Values of ionisation energy, minimum direct gap and electron affinity for films with (11-20) faces

Listed are 9 films with (11-20) faces with their ionisation energy, minimum direct gap and electron affinity, each calculated with RPBE in VASP 6.6.1. The crystal structures had been relaxed beforehand with PBE.

| crystal | crystal structure | film | ionisation energy (eV) | minimum direct gap (eV) | electron affinity (eV) |
|---|---|---|---|---|---|
| SiGe5(11-20) | P3m1 | 4.0 Å, H-capped | 4.9 | 2.15 | 3.0 |
| SiGe2C(11-20) | P3m1 | 7.2 Å | 4.6 | 0.59 | 4.4 |
| Ge3Sn(11-20) | R3m | 6.4 Å, H-capped | 4.6 | 1.21 | 3.6 |
| AlGa2N3(11-20) | P3m1 | 8.0 Å | 5.4 | 1.70 | 3.8 |
| ScInN2(11-20) | – | 7 Å, Sc at the surface | 4.4 | 1.47 | 3.1 |
| SrCaBr4(11-20) | R-3m | 5.2 Å | 6.2 | 4.01 | 2.1 |
| BeGeAs2(11-20) | R3m | 9.7 Å | 4.9 | 0.22 | 4.7 |
| InBP2(11-20) | R3m | 3.7 Å | 5.3 | 1.23 | 4.1 |
| PbAs2O6(11-20) | P-31m | 10.0 Å | 7.2 | 2.88 | 4.3 |

The minimum direct gap ranges from 0.22 eV for BeGeAs2(11-20) to 4.01 eV for SrCaBr4(11-20). On the whole, the minimum direct gap falls as the electron affinity rises, though not in every case. The tendency does not hold for PbAs2O6(11-20) and Ge3Sn(11-20): the electron affinity of PbAs2O6(11-20) is larger (4.3 eV against 3.6 eV), but its minimum direct gap, 2.88 eV, is larger than that of Ge3Sn(11-20), 1.21 eV. The 4 crystals that contain germanium have a mean minimum direct gap of 1.04 eV, the others one of 2.26 eV.